This table presents the distance to the site's neighbours, change in volume per atom and substitution energy of 7 rhenium-doped crystals. The values were computed with r2SCAN+D3(BJ)-ATM using the unnamed plane-wave code.

| crystal | crystal structure | defect | mean distance to neighbours (Å) | change in volume (%) | substitution energy (eV) |
|---|---|---|---|---|---|
| Pd | fcc | Re-doped, cell of 27 atoms | 2.705 | -0.21 | -0.097 |
| In2S3 | R-3c | Re-doped, cell of 30 atoms | 2.404 | -1.69 | 2.158 |
| Cu2ZnSnSe4 | I-4 | Re-doped, cell of 40 atoms | 2.390 | -1.37 | 2.399 |
| MgO | rock salt | Re-doped, cell of 54 atoms | 2.179 | 0.69 | 8.113 |
| InGaZnO4 | R3m | Re-doped, cell of 28 atoms | 2.050 | 2.31 | 4.557 |
| SrTiO3 | I4/mcm | Re-doped, cell of 40 atoms | 1.975 | 0.68 | 5.558 |
| ScTaO4 | P2/c | Re-doped, cell of 24 atoms | 1.973 | -0.21 | 5.949 |

The extremes of the distance to the site's neighbours in this set are Re-doped Pd, at 2.705 Å, and Re-doped ScTaO4, at 1.973 Å, the former being the largest and the latter the smallest. As a rule, those crystals whose substitution energy is higher have a distance to the site's neighbours that is smaller. Not every crystal fits. Re-doped MgO has a higher substitution energy than Re-doped SrTiO3 (8.113 eV against 5.558 eV), but a larger distance to the site's neighbours (2.179 Å against 1.975 Å). Averaged over the 4 crystals that contain oxygen, the distance to the site's neighbours is 2.044 Å. For the remaining crystals the average is 2.500 Å.

The defects are neutral, and their energies refer to atoms exchanged with the pure elements.